## Transverse speed of sound, elastic constant C33, formation energy and elastic constant C13 across crystals that contain aluminium, computed values

The values in the table are computed ones: the transverse speed of sound, elastic constant C33, formation energy and elastic constant C13 of 11 crystals that contain aluminium, from PBE runs in the unnamed code.

```
crystal     structure  transverse speed of sound (km/s)  C33 (GPa)  formation energy (eV/atom)  C13 (GPa)
ScAlIn2O6       P-6m2                             3.568     261.11                       -2.34        104
ScAlBi2O6          R3                             2.675     155.28                       -2.06         98
Al3In2N5         R-3m                             4.646     479.94                       -0.44         78
LaYAl2O6        P-3m1                             3.422     256.28                       -3.12        137
Al2Ga3As4P        R3m                             3.134     137.80                       -0.42         31
La2YAl3O9       P-3m1                             4.412     391.12                       -3.23         94
SrHfAl2O6      P4/mmm                             4.396     347.07                       -2.87        107
Al5GaSb6         P31m                             2.575     104.22                       -0.16         22
AlGa5As6           R3                             2.875     139.07                       -0.36         25
YScAl2O6        P-3m1                             4.665     277.79                       -3.21        142
MgHfAl2O6      P4/mmm                             4.357     349.95                       -2.61        115
```

Crystals with a higher transverse speed of sound tend to have a higher elastic constant C33 as well, though this is not a strict rule. Compare Al2Ga3As4P with ScAlBi2O6. Although Al2Ga3As4P has a higher transverse speed of sound (3.134 km/s versus 2.675 km/s), its elastic constant C33 is lower (137.80 GPa versus 155.28 GPa). YScAl2O6 and La2YAl3O9 do not follow the tendency either. With 4.665 km/s for YScAl2O6 and 4.412 km/s for La2YAl3O9, the transverse speed of sound is higher for YScAl2O6, while the elastic constant C33 is lower for YScAl2O6, at 277.79 GPa against 391.12 GPa.